A data brief on crystals of three elements: maximum zone-centre phonon frequency without LO shift, Young's modulus and minimum optical phonon frequency

For 6 crystals of three elements, the maximum zone-centre phonon frequency without LO shift, Young's modulus and minimum optical phonon frequency were calculated with PET-OMat-S, using UPET, and are listed in the table.

| crystal | structure | max. phonon at Γ, no LO shift (cm⁻¹) | Young's modulus (GPa) | min. optical phonon at Γ (cm⁻¹) |
|---|---|---|---|---|
| WMoGe | R3m | 250 | 168.23 | 91.95 |
| FeCo2Ni2 | I4/mmm | 276 | 175.59 | 104.53 |
| In3AsP2 | Imm2 | 309 | 74.70 | 57.91 |
| NiCuSi2 | Pmn2_1 | 354 | 106.08 | 111.88 |
| TiTa3B4 | Pm-3m | 620 | 319.03 | 134.44 |
| ScAlB4 | Pmmm | 932 | 336.31 | 188.41 |

- Among these crystals, ScAlB4 has the highest minimum optical phonon frequency (188.41 cm⁻¹) and In3AsP2 the lowest (57.91 cm⁻¹).
- As a rule, the minimum optical phonon frequency is higher where the Young's modulus is higher, though the trend is not strict.
- Compare WMoGe with NiCuSi2: the Young's modulus is 168.23 GPa for WMoGe and 106.08 GPa for NiCuSi2, so WMoGe has the higher Young's modulus. Its minimum optical phonon frequency, however, is lower, 91.95 cm⁻¹ against 111.88 cm⁻¹.